# Outward shift of the neighbours, defect formation energy and maximum shift of a host atom across indium vacancies

The outward shift of the neighbours, defect formation energy and maximum shift of a host atom in this table came from PET-OMat-S calculations run in UPET 0.3.1, one for each of the 13 indium vacancies.

```
crystal       crystal structure                                                       defect  mean outward shift of neighbours (Å)  defect formation energy (eV)  max. shift of a host atom (Å)
In3Cu8Ag                    R3m  In vacancy (next to 1 Ag, 12 Cu and 3 In), cell of 35 atoms                                  -0.1                         1.192                            0.4
YSc2InN4                  I-4m2                                 In vacancy, cell of 31 atoms                                   0.1                         3.907                            0.1
KIn9Co2                  P6/mmm                  In vacancy (10-fold site), cell of 23 atoms                                   0.0                         0.868                            0.2
LiInSnO4                 Pmc2_1                                 In vacancy, cell of 27 atoms                                   0.2                         8.350                            1.6
LiInTe2                    P3m1                                 In vacancy, cell of 35 atoms                                  -0.4                         1.772                            1.5
Al2GaIn2P5                  R3m                   In vacancy (site 2 of 2), cell of 29 atoms                                  -0.3                         3.680                            0.3
InPd5As                  P4/mmm                                 In vacancy, cell of 27 atoms                                   0.0                         3.052                            0.0
Al3GaIn4Se12                 R3                   In vacancy (site 3 of 4), cell of 39 atoms                                  -0.1                         3.184                            0.4
ScInN2                     Pmmn                                 In vacancy, cell of 31 atoms                                   0.1                         4.011                            0.1
InN                 zinc blende                                 In vacancy, cell of 31 atoms                                   0.2                         6.095                            0.2
GaInSb2                    P3m1                                 In vacancy, cell of 35 atoms                                  -0.4                         1.836                            0.5
Zr2InC                 P6_3/mmc                                 In vacancy, cell of 31 atoms                                   0.0                         2.167                            0.0
ScAl2InO6                    R3                                 In vacancy, cell of 39 atoms                                   0.1                         7.509                            0.2
```

The In vacancy in LiInSnO4 stood out with the highest defect formation energy of the set, 8.350 eV, and the In vacancy in KIn9Co2 with the lowest defect formation energy, 0.868 eV. As a tendency rather than a strict rule, the crystals with the larger outward shifts of the neighbours also had the higher defect formation energies. The In vacancy in KIn9Co2 and the In vacancy in Al2GaIn2P5 were among the cases that broke the trend. With 0.0 Å, the In vacancy in KIn9Co2 had an outward shift of the neighbours that was larger than the -0.3 Å of the In vacancy in Al2GaIn2P5, and still its defect formation energy of 0.868 eV was lower than the 3.680 eV of the In vacancy in Al2GaIn2P5. We saw the same thing again with the In vacancy in In3Cu8Ag and the In vacancy in GaInSb2. Of the two, the In vacancy in In3Cu8Ag had the larger outward shift of the neighbours (-0.1 Å versus -0.4 Å), and still it had the lower defect formation energy, 1.192 eV versus 1.836 eV.